### Crystals of three elements and their net spin moment per atom, volume per atom and formation energy

The following table contains calculated values: the net spin moment per atom, volume per atom and formation energy of 12 crystals of three elements, obtained with PBE in VASP. The mean atomic mass is not a result of the calculations. It follows directly from the chemical formula.

```
crystal     structure  net moment per atom (μB)  volume per atom (Å³)  formation energy (eV/atom)  mean atomic mass (u)
Cr3SiO8          Pmmm                     0.500                   9.3                      -2.055                  26.0
MnMo4Si3       I4/mcm                     0.266                  13.9                      -0.409                  65.4
HfV3O8           Immm                     0.250                  10.7                      -2.607                  38.3
Mg2FeB6          C2/m                     0.238                   8.9                      -0.097                  18.8
Tl4Ni6B      P6_3/mmc                     0.000                  15.7                       0.051                 107.3
LaNi4As2     P4_2/mnm                     0.000                  15.1                      -0.577                  74.8
Mn6Zn5Rh2       I-42m                     0.000                  14.2                       0.012                  66.3
NiAsP3            P-1                     0.000                  16.8                      -0.160                  45.3
Co2Pd3Sb2        Ibam                     0.000                  15.8                      -0.180                  97.2
MgFe6P4         P-6m2                     0.000                  11.4                      -0.553                  43.9
Zr6Co16Ge7      Fm-3m                     0.000                  13.3                      -0.476                  68.9
LaNiSn           Pnma                     0.000                  22.6                      -0.634                 105.4
```

The volume per atom ranges from 8.9 Å³ for Mg2FeB6 to 22.6 Å³ for LaNiSn. As the mean atomic mass increases, the volume per atom mostly increases too. An exception is LaNi4As2. Its mean atomic mass of 74.8 u exceeds the 45.3 u of NiAsP3, but its volume per atom, 15.1 Å³, is smaller than that of NiAsP3, 16.8 Å³.